# Lattice parameter a and density computed for crystals of space group Im-3m that contain aluminium

Using VASP 6.6.1 at the LDA level, we obtain the lattice parameter a and density for 6 crystals of space group Im-3m that contain aluminium. The table below summarizes them. The calculations do not produce the mean atomic mass. We obtain it from the formula.

| crystal | a (Å) | density (g/cm³) | mean atomic mass (u) |
|---|---|---|---|
| MnAl4 | 5.53 | 3.20 | 33 |
| Al7Ni3 | 8.25 | 4.32 | 36 |
| Al7Pd3 | 8.65 | 5.21 | 51 |
| Al3Ni4Ge | 5.69 | 7.01 | 49 |
| Al7Pt3 | 8.68 | 7.86 | 77 |
| AlNi4Ge3 | 5.76 | 8.32 | 60 |

As a rule, though not without exception, the crystals with the larger lattice parameter a also show the higher mean atomic mass. Al7Ni3 and Al3Ni4Ge depart from the trend. With a lattice parameter a of 8.25 Å, Al7Ni3 exceeds Al3Ni4Ge (5.69 Å), yet the mean atomic mass of Al7Ni3, 36 u, is lower than that of Al3Ni4Ge, 49 u.